### Films that contain silver: calculated ionisation energy and minimum direct gap

For each of 6 films that contain silver, the ionisation energy and minimum direct gap were calculated using PBEsol as implemented in the unnamed code, and the results are collected in the following table.

| crystal | crystal structure | film | ionisation energy (eV) | minimum direct gap (eV) |
|---|---|---|---|---|
| CaAgSb(010) | Pnma | 4.6 Å | 3.98 | 0.52 |
| TlAgTe(010) | Pnma | 9.7 Å | 4.46 | 0.85 |
| Ag2SiTe3(010) | Cmc2_1 | 11.4 Å | 4.96 | 0.69 |
| AlAgS2(11-20) | P3m1 | 8.7 Å | 5.83 | 1.42 |
| AgBr(11-20) | wurtzite | 13.1 Å | 6.12 | 1.46 |
| AlAgHg2S4(100) | I-42m | 5.8 Å | 6.31 | 2.16 |

The ionisation energy ranges from 3.98 eV for CaAgSb(010) to 6.31 eV for AlAgHg2S4(100). On the whole, the ionisation energy tends to be higher where the minimum direct gap is larger. TlAgTe(010) and Ag2SiTe3(010) provide a counterexample. The minimum direct gap of TlAgTe(010) is larger (0.85 eV against 0.69 eV), but the ionisation energy of TlAgTe(010) is lower (4.46 eV against 4.96 eV).